The density of states near the Fermi level, volume per atom and formation energy of 9 crystals of two elements are given below. These values come from calculations with PBE in Quantum ESPRESSO 7.5.

```
crystal  structure  DOS within 0.2 eV of the Fermi level (states/eV per atom)  volume per atom (Å³)  formation energy (eV/atom)
ScBi     rock salt                                                       0.20                 27.33                      -0.681
La2Sn     P6_3/mmc                                                       1.73                 32.30                      -0.595
InPd     CsCl type                                                       0.38                 17.97                      -0.493
V3Si         Pm-3n                                                       1.52                 12.99                      -0.468
PtSn4         Ccce                                                       0.35                 24.78                      -0.269
ZrAg        P4/nmm                                                       0.58                 20.29                      -0.136
InAu2     P6_3/mmc                                                       0.28                 19.63                      -0.100
CoPd         P-3m1                                                       0.85                 13.34                       0.040
SiC      NiAs type                                                       0.12                  8.49                       0.512
```

A tendency appears when we sort by the formation energy. As the formation energy becomes higher, the volume per atom mostly becomes smaller. An example against the trend is InAu2 compared with V3Si. With -0.100 eV/atom against -0.468 eV/atom, InAu2 has the higher formation energy. Its volume per atom, however, is larger: 19.63 Å³ against 12.99 Å³. The formation energy ranges from -0.681 eV/atom for ScBi to 0.512 eV/atom for SiC. So SiC has the highest value, and ScBi has the lowest.